Each row is one of 9 crystals that contain aluminium, and the columns give the band gap and basal-plane lattice thermal conductivity at 300 K. The numbers are calculated, using PBEsol as implemented in the unnamed code.

| crystal | structure | band gap (eV) | basal-plane lattice thermal conductivity at 300 K (W/(m K)) |
|---|---|---|---|
| AlN | wurtzite | 4.1 | 319.3 |
| Ga3AlN4 | R3m | 2.1 | 140.2 |
| Al3Ga2P5 | I-4m2 | 1.5 | 41.6 |
| AlGa4P5 | I-4m2 | 1.4 | 53.9 |
| Al3GaIn2As6 | P3m1 | 0.3 | 18.8 |
| AlGaIn4N6 | P3m1 | 0.2 | 61.4 |
| AlIn4Sb5 | R3m | 0.0 | 10.9 |
| AlGaIn2As4 | R3m | 0.0 | 17.9 |
| Al2GaSbAs2 | P3m1 | 0.0 | 24.8 |

As a rough pattern, crystals with a larger band gap also tend to have a higher basal-plane lattice thermal conductivity at 300 K, though not every pair follows it. Al3Ga2P5 and AlGaIn4N6 go against the trend. Al3Ga2P5 has the larger band gap of the two (1.5 eV versus 0.2 eV), but its basal-plane lattice thermal conductivity at 300 K of 41.6 W/(m K) is lower than the 61.4 W/(m K) we get for AlGaIn4N6.